Crystals of space group P-6m2: densities

Calculations with PBEsol, carried out in VASP, yielded the densities of the 6 crystals of space group P-6m2 shown in the table. The mean atomic mass is not a result of the calculations but follows from the chemical formula.

```
crystal	density (g/cm³)	mean atomic mass (u)
TiAl	3.802	37.42
Sc2CoSiAs4	4.370	59.58
VGeH	6.727	41.53
La2ZnPtGe2	8.384	113.92
InCu4Ag	9.392	79.48
ScHf4AlN2	10.380	101.74
```

The highest density in the table is found for ScHf4AlN2 (10.380 g/cm³), the lowest for TiAl (3.802 g/cm³). A higher density is in general accompanied by a higher mean atomic mass. One departure is seen for VGeH, whose density of 6.727 g/cm³ is higher than the 4.370 g/cm³ of Sc2CoSiAs4, while its mean atomic mass of 41.53 u is lower than the 59.58 u of Sc2CoSiAs4. More room is taken up by each atom in Sc2CoSiAs4 than in VGeH (22.638 Å³ against 10.251 Å³). This accounts for the lower density of Sc2CoSiAs4, even though its atoms are heavier.